## Results for sheets that contain selenium: layer spacing, mean nearest-neighbour distance and interlayer binding energy

Here you'll find 10 sheets that contain selenium. For each, the layer spacing, mean nearest-neighbour distance and interlayer binding energy were calculated with rev-vdW-DF2 in Quantum ESPRESSO.

```
crystal                           form  layer spacing (Å)  mean nearest-neighbour distance (Å)  binding energy of the two layers (J/m²)
GaInSe2  turned 180°, Se over a hollow              8.223                                2.579                                    0.247
HfSeS             parallel, Se over Hf              6.191                                2.588                                    0.260
GeSe           turned 180°, Ge over Ge              4.470                                2.555                                    0.251
PbSe     turned 180°, Pb over a hollow              4.407                                2.821                                    0.272
WSe2            turned 180°, Se over W              6.580                                2.543                                    0.344
In2SeS          turned 180°, S over Se              9.047                                2.604                                    0.152
MoTeSe         turned 180°, Te over Se              7.425                                2.606                                    0.231
MoSe2             parallel, Se over Se              7.168                                2.535                                    0.221
HgGeSe2        turned 180°, Se over Se              8.381                                2.624                                    0.202
SnSeS           turned 180°, Se over S              6.855                                2.644                                    0.157
```

Among these, PbSe has the largest mean nearest-neighbour distance (2.821 Å) and MoSe2 has the smallest mean nearest-neighbour distance (2.535 Å). For this set, the interlayer binding energy and the mean nearest-neighbour distance look largely unrelated.